Crystals that contain niobium compared by electron–phonon coupling constant and volume per atom

Calculations with r2SCAN in the unnamed plane-wave code supplied the electron–phonon coupling constant and volume per atom for the 11 crystals that contain niobium listed here. The mean atomic mass is included for reference. It depends only on the formula and not on any calculation.

```json
[
  {"crystal": "TaNbGe", "structure": "P3m1", "electron–phonon coupling λ": 0.449, "mean atomic mass (u)": 115, "volume per atom (Å³)": 18.2},
  {"crystal": "Nb3Mo", "structure": "Cmcm", "electron–phonon coupling λ": 0.778, "mean atomic mass (u)": 94, "volume per atom (Å³)": 17.3},
  {"crystal": "Ta3NbSi2", "structure": "Fmm2", "electron–phonon coupling λ": 0.374, "mean atomic mass (u)": 115, "volume per atom (Å³)": 16.1},
  {"crystal": "TiNbCu", "structure": "P4/nmm", "electron–phonon coupling λ": 0.690, "mean atomic mass (u)": 68, "volume per atom (Å³)": 15.4},
  {"crystal": "Ti3NbAl2N2", "structure": "P3m1", "electron–phonon coupling λ": 0.328, "mean atomic mass (u)": 40, "volume per atom (Å³)": 13.3},
  {"crystal": "TaNb4C2N3", "structure": "P-6m2", "electron–phonon coupling λ": 0.447, "mean atomic mass (u)": 62, "volume per atom (Å³)": 11.1},
  {"crystal": "Ta2NbCN2", "structure": "P3m1", "electron–phonon coupling λ": 0.306, "mean atomic mass (u)": 82, "volume per atom (Å³)": 11.0},
  {"crystal": "NbWCN", "structure": "P3m1", "electron–phonon coupling λ": 0.356, "mean atomic mass (u)": 76, "volume per atom (Å³)": 10.7},
  {"crystal": "TaNb5N6", "structure": "P-6m2", "electron–phonon coupling λ": 0.193, "mean atomic mass (u)": 61, "volume per atom (Å³)": 10.6},
  {"crystal": "Nb3MoN4", "structure": "Pmm2", "electron–phonon coupling λ": 0.280, "mean atomic mass (u)": 54, "volume per atom (Å³)": 10.5},
  {"crystal": "NbVCO", "structure": "P3m1", "electron–phonon coupling λ": 0.304, "mean atomic mass (u)": 43, "volume per atom (Å³)": 10.1}
]
```

The largest electron–phonon coupling constant in the table belongs to Nb3Mo (0.778), the smallest to TaNb5N6 (0.193). Read row by row, the table suggests that the volume per atom mostly follows the electron–phonon coupling constant upward. One departure from the rule concerns NbVCO and TaNb5N6. Although NbVCO has the larger electron–phonon coupling constant (0.304, compared with 0.193), its volume per atom of 10.1 Å³ is smaller than the 10.6 Å³ of TaNb5N6. Similar electron–phonon coupling constants of 0.449 and 0.447 conceal a clear difference in volume per atom between TaNbGe and TaNb4C2N3: 18.2 Å³ compared with 11.1 Å³. The 6 crystals that contain nitrogen have a mean electron–phonon coupling constant of 0.318, the others one of 0.519.